### Results for films that contain selenium: minimum direct gap and surface energy

For 15 films that contain selenium, the table gives the minimum direct gap and surface energy. These are calculated values, obtained with PBE in Quantum ESPRESSO 7.5.

| crystal | crystal structure | film | minimum direct gap (eV) | surface energy (J/m²) |
|---|---|---|---|---|
| Zn4SeS3(010) | Cm | 3.9 Å | 2.710 | 0.28 |
| CaSe(110) | rock salt | 4.2 Å | 2.535 | 0.63 |
| GaCuSe2(110) | I-42d | 4.0 Å | 1.806 | 0.26 |
| Pb3Se2S(11-20) | P-3m1 | 4.3 Å | 1.804 | 0.18 |
| Zn3Se2S(10-10) | P6_3mc | 10.3 Å | 1.720 | 0.29 |
| ZnHgSeS(11-20) | R3m | 6.2 Å | 1.242 | 0.25 |
| Li3LaSeC(11-20) | P3m1 | 10.1 Å | 1.189 | 0.60 |
| ZnSe2(110) | Pa-3 | 6.7 Å | 0.771 | 0.34 |
| Ca3Se2S(11-20) | P-6m2 | 10.2 Å | 2.285 | 0.71 |
| Te5Se(100) | P2 | 5.8 Å | 0.749 | 0.32 |
| MgCd4Se5(11-20) | R3m | 6.5 Å | 1.620 | 0.32 |
| Zn3Cd2Te3Se2(11-20) | R3m | 4.4 Å | 2.108 | 0.16 |
| GeSnTeSe(11-20) | R3m | 4.2 Å | 1.093 | 0.16 |
| Cd5Te2Se2S(11-20) | R3m | 8.9 Å | 1.313 | 0.20 |
| La2Se2S(11-20) | P-6m2 | 9.3 Å | 1.247 | 0.46 |

Across the table, the minimum direct gap does not follow the surface energy in any obvious way. The minimum direct gap spans from 0.749 eV for Te5Se(100) to 2.710 eV for Zn4SeS3(010).